### A table of point defects in crystals that contain phosphorus and their distance to the site's neighbours and change in volume per atom

This table covers 10 point defects in crystals that contain phosphorus. Its columns show the distance to the site's neighbours and change in volume per atom. Each value is the result of a calculation with PET-MAD-S 1.6, done in UPET 0.3.1.

```json
[
  {"crystal": "CdSiP2", "crystal structure": "I-42d", "defect": "25% B", "mean distance to neighbours (Å)": 2.016, "change in volume (%)": -5.090},
  {"crystal": "GaBAsP", "crystal structure": "R3m", "defect": "S-doped, cell of 28 atoms", "mean distance to neighbours (Å)": 2.240, "change in volume (%)": -1.198},
  {"crystal": "Al2GaP3", "crystal structure": "Imm2", "defect": "Si-doped, −2% biaxial strain in the (100) plane, cell of 30 atoms", "mean distance to neighbours (Å)": 2.264, "change in volume (%)": -0.403},
  {"crystal": "Ni3P", "crystal structure": "I-4", "defect": "S-doped, cell of 32 atoms", "mean distance to neighbours (Å)": 2.284, "change in volume (%)": 0.178},
  {"crystal": "In2Pd3PCl", "crystal structure": "R3m", "defect": "S-doped, cell of 28 atoms", "mean distance to neighbours (Å)": 2.304, "change in volume (%)": 0.388},
  {"crystal": "ZnGeP2", "crystal structure": "P-4m2", "defect": "Si-doped, cell of 32 atoms", "mean distance to neighbours (Å)": 2.365, "change in volume (%)": 0.414},
  {"crystal": "Ga6Sb3As2P", "crystal structure": "Cm", "defect": "Si-doped, cell of 24 atoms", "mean distance to neighbours (Å)": 2.400, "change in volume (%)": -2.571},
  {"crystal": "GaP", "crystal structure": "wurtzite", "defect": "25% Cd", "mean distance to neighbours (Å)": 2.528, "change in volume (%)": 5.138},
  {"crystal": "Ta2Nb2AsP3", "crystal structure": "Pmm2", "defect": "8.33% Si", "mean distance to neighbours (Å)": 2.573, "change in volume (%)": 0.380},
  {"crystal": "Nb4AsP3", "crystal structure": "C2", "defect": "25% Hf", "mean distance to neighbours (Å)": 2.609, "change in volume (%)": 2.559}
]
```

- The change in volume per atom ranges from −5.090 % for CdSiP2 with 25% B up to 5.138 % for GaP with 25% Cd.
- The distance to the site's neighbours and the change in volume per atom tend to rise together. Where the distance to the site's neighbours is larger, the change in volume per atom is usually larger too.
- Si-doped Ga6Sb3As2P and S-doped Ni3P go against the trend. The distance to the site's neighbours is 2.400 Å for Si-doped Ga6Sb3As2P and 2.284 Å for S-doped Ni3P. But the change in volume per atom is −2.571 % for Si-doped Ga6Sb3As2P and 0.178 % for S-doped Ni3P, so it is smaller for Si-doped Ga6Sb3As2P.